Runs with PBE in VASP 6.6.1 give the minimum direct gap and lattice parameter a of 9 crystals of space group Fm-3m that contain oxygen shown below. The calculations do not produce the mean atomic mass. The formula determines it. Some of these crystals exist only on paper. Whether each can be made lies outside what these calculations show.

```
crystal	minimum direct gap (eV)	a (Å)	mean atomic mass (u)
Mg2ScTaO6	1.000	8.00	37
SrCaTi2O6	1.832	7.83	32
ScTaPb2O6	2.593	8.20	74
La2ScInO6	2.741	8.25	53
SrCaZr2O6	3.301	8.31	41
Ba2ZrHfO6	3.303	8.44	64
Ba2LaTaO6	3.460	8.76	69
SrCaHf2O6	3.699	8.24	58
Ba2ZrSnO6	3.746	8.42	58
```

Crystals with a larger minimum direct gap tend to have a larger lattice parameter a as well. Not every pair follows the rule. The minimum direct gap of SrCaHf2O6 is larger than that of SrCaZr2O6, 3.699 eV against 3.301 eV, yet its lattice parameter a, 8.24 Å, is smaller than that of SrCaZr2O6, 8.31 Å. At the top in lattice parameter a stands Ba2LaTaO6 with 8.76 Å, at the bottom SrCaTi2O6 with 7.83 Å. Going down the group, the lattice parameter a does not change in one direction: SrCaTi2O6 7.83 Å, SrCaZr2O6 8.31 Å, SrCaHf2O6 8.24 Å.